Table of volume per atom and density for crystals that contain barium

Calculated values of the volume per atom and density follow for 9 crystals that contain barium. The method is SevenNet-l3i5+D3(BJ), and the program is SevenNet. Mean atomic masses are obtained from the formulas, independently of any calculation.

```
crystal	structure	volume per atom (Å³)	density (g/cm³)	mean atomic mass (u)
Ba2ZrHfO6	Fm-3m	14.9	7.1	64
BaZrHfPbO6	Pmmm	14.7	8.0	71
BaSrZrHfO6	Pmmm	14.6	6.7	59
Ba7CaHf8O24	Pm-3m	14.5	8.1	70
BaSrHf2O6	Pmm2	14.3	7.9	68
Ba7CaSn8O24	Pm-3m	14.3	6.8	58
Ba2TiSnO6	Pmm2	13.7	6.5	54
Ba2TiSnO6	Fm-3m	13.6	6.5	54
BaZrAl2O6	R32	10.9	5.8	38
```

The mean atomic mass and the density tend to rise together. An exception: BaZrHfPbO6, with a higher mean atomic mass than Ba7CaHf8O24 (71 u against 70 u), has a density of 8.0 g/cm³, which is lower than the 8.1 g/cm³ of Ba7CaHf8O24. The density follows from two quantities: the mean atomic mass (in u) and the volume per atom (in Å³). Their ratio, times 1.6605, gives the density in g/cm³. The density ranges from 5.8 g/cm³ for BaZrAl2O6 to 8.1 g/cm³ for Ba7CaHf8O24.